Data memo: volume per atom and density of states near the Fermi level of crystals that contain phosphorus

For each of 10 crystals that contain phosphorus, the volume per atom and density of states near the Fermi level were calculated with r2SCAN using VASP and are given in the table below.

| crystal | structure | volume per atom (Å³) | DOS within 0.2 eV of the Fermi level (states/eV per atom) |
|---|---|---|---|
| MnFeP | P-62m | 11.517 | 0.30 |
| TaCrMo2P4 | Pmm2 | 14.253 | 0.44 |
| TaW2MoP4 | Amm2 | 14.774 | 0.36 |
| Nb4P2O | P-6m2 | 15.726 | 0.44 |
| Au4PIO4 | C2/m | 17.138 | 0.46 |
| Mg3Ag2P2Te | P4/mmm | 19.903 | 0.40 |
| Al4Sb3P | Cmmm | 20.334 | 0.46 |
| SnP | rock salt | 21.340 | 0.30 |
| InP | WC type | 21.628 | 0.44 |
| KNi2Sb2P2 | Immm | 22.323 | 0.41 |

Sorting by volume per atom gives no clear ordering of the density of states near the Fermi level. KNi2Sb2P2 has the largest volume per atom in the table, 22.323 Å³, and MnFeP the smallest, 11.517 Å³.

Caveat: these results do not establish that every crystal here can be made. Some exist only on paper.